**Results for crystals that contain chlorine: density and bulk modulus**

This entry records the density and bulk modulus of 10 crystals that contain chlorine. The values came from MACE-MPA-0+D3(BJ) calculations run in MACE.

\begin{tabular}{lrrr}
\hline
crystal & structure & density (g/cm³) & bulk modulus (GPa) \\
\hline
CuAgCl2 & P4/mmm & 5.33 & 55.12 \\
Hf2BrN2Cl & R3m & 7.93 & 53.31 \\
Cd2Bi2BrClO4 & Pm & 6.96 & 50.33 \\
Bi4AsTe4Cl & C2/m & 7.64 & 36.75 \\
ZrNCl & Pmmn & 3.86 & 35.30 \\
Ba2C2S2IN2Cl & Pm & 3.54 & 30.50 \\
RbNiCl3 & P6\_3/mmc & 3.34 & 21.76 \\
Mg2BrCl3 & C2/m & 2.77 & 19.55 \\
TiNiCl6 & R3 & 2.90 & 16.56 \\
Cd3HgBr3Cl5 & Cm & 4.88 & 15.64 \\
\hline
\end{tabular}

The highest bulk modulus in the table was found for CuAgCl2, at 55.12 GPa. The lowest bulk modulus was that of Cd3HgBr3Cl5, at 15.64 GPa. In most cases, a crystal with a higher density also showed a higher bulk modulus. Cd3HgBr3Cl5 and RbNiCl3 were one exception. Although Cd3HgBr3Cl5 had the higher density (4.88 g/cm³, against 3.34 g/cm³ for RbNiCl3), its bulk modulus of 15.64 GPa was lower than the 21.76 GPa of RbNiCl3.